## Calculated band gap and mean nearest-neighbour distance across crystals of space group C2

Using PBE in VASP, we calculated the band gap and mean nearest-neighbour distance of 9 crystals of space group C2, and the results are listed below. The column for mean atomic mass is taken from the formula of each crystal, not from the calculations.

\begin{tabular}{lrrr}
\hline
crystal & band gap (eV) & mean atomic mass (u) & mean nearest-neighbour distance (Å) \\
\hline
Hf3WSi2 & 0.000 & 129.25 & 2.647 \\
Hf2Ta3WC6 & 0.000 & 96.31 & 2.235 \\
W2MoSiGe5 & 0.000 & 94.98 & 2.630 \\
Ge6Te3Se2S & 0.253 & 84.05 & 2.668 \\
V2FeAuO7 & 0.519 & 42.43 & 1.784 \\
Si3GeSn2N8 & 1.687 & 36.17 & 1.804 \\
YScAl3GaN6 & 1.765 & 30.71 & 2.072 \\
Ba2Zn3PbO6 & 2.454 & 64.50 & 2.118 \\
ZrSi2O6 & 5.158 & 27.04 & 1.669 \\
\hline
\end{tabular}

Of the crystals listed, 3 contain oxygen. Their mean band gap is 2.710 eV, while the others have a mean of 0.617 eV. On the whole, band gap and mean atomic mass pull in opposite directions here: where the band gap is larger, the mean atomic mass is usually lower. Exceptions exist. For Ba2Zn3PbO6, the band gap is 2.454 eV and the mean atomic mass 64.50 u, for Si3GeSn2N8 they are 1.687 eV and 36.17 u, so the band gap of Ba2Zn3PbO6 is larger while its mean atomic mass is higher.